# Values of electron affinity and mean nearest-neighbour distance in films with (11-20) faces

Below you will find 8 films with (11-20) faces, each with its electron affinity and mean nearest-neighbour distance as calculated in VASP 6.6.1 with PBE.

| crystal | crystal structure | film | electron affinity (eV) | mean nearest-neighbour distance (Å) |
|---|---|---|---|---|
| AlBPN(11-20) | P3m1 | 6.3 Å | 3.4 | 1.70 |
| ZnCd2SeS2(11-20) | P3m1 | 4.1 Å | 3.8 | 2.41 |
| ZnCdSe2(11-20) | P3m1 | 6.3 Å | 4.0 | 2.49 |
| GaBSb2(11-20) | R3m | 6.1 Å | 4.0 | 2.26 |
| ScInCdO4(11-20) | R3m | 5.2 Å | 4.1 | 2.06 |
| TiSiC2(11-20) | P6_3mc | 4.9 Å | 4.2 | 1.88 |
| Ga4InSb5(11-20) | R3m | 6.7 Å | 4.4 | 2.71 |
| CuSi2P3(11-20) | P3m1 | 3.8 Å | 4.5 | 2.19 |

The electron affinity does not follow the mean nearest-neighbour distance in any obvious way in this set. The electron affinity ranges from 3.4 eV for AlBPN(11-20) up to 4.5 eV for CuSi2P3(11-20).